A look at maximum atomic spin moments across crystals that contain oxygen

We calculated maximum atomic spin moments for 16 crystals that contain oxygen with r2SCAN, using VASP 6.6.1, and put the results in the table below. All structures had already been relaxed with PBE+U before these calculations. The mean atomic mass follows directly from the chemical formula, so no calculation was needed for it.

```
crystal               mean atomic mass (u)  max. spin moment of an atom (μB)
Sr2MnSi2O7 (P-42_1m)                  33.2                              4.50
Ba4Fe6ReO16 (C2)                      49.1                              3.94
KCrAsO4 (Pna2_1)                      32.9                              3.68
Ba2LaMn2O7 (I4/mmm)                   53.0                              3.36
NaMn2Rh3O8 (R3m)                      40.7                              4.42
Mg2Ta2CoO8 (C2/c)                     46.0                              2.71
Mn3FeSn2O8 (C2/m)                     41.9                              4.50
VMnTc2O8 (Cmcm)                       35.7                              4.18
CoRh3O6 (Amm2)                        46.4                              2.61
NaLiVO3 (C2/m)                        21.5                              0.95
SrFe2Ge2O7 (Cmcm)                     38.0                              3.58
Ba2FeB2O6 (P2_1/c)                    40.7                              3.65
NaSrNiO3 (Cmce)                       36.2                              1.76
Ba4V3AgO12 (Im-3m)                    50.1                              0.00
BaMnFeO4 (Cmc2_1)                     44.6                              3.89
Li4Cr3CoO8 (P2)                       23.2                              2.84
```

Sorting by mean atomic mass doesn't put maximum atomic spin moment in any recognisable order here.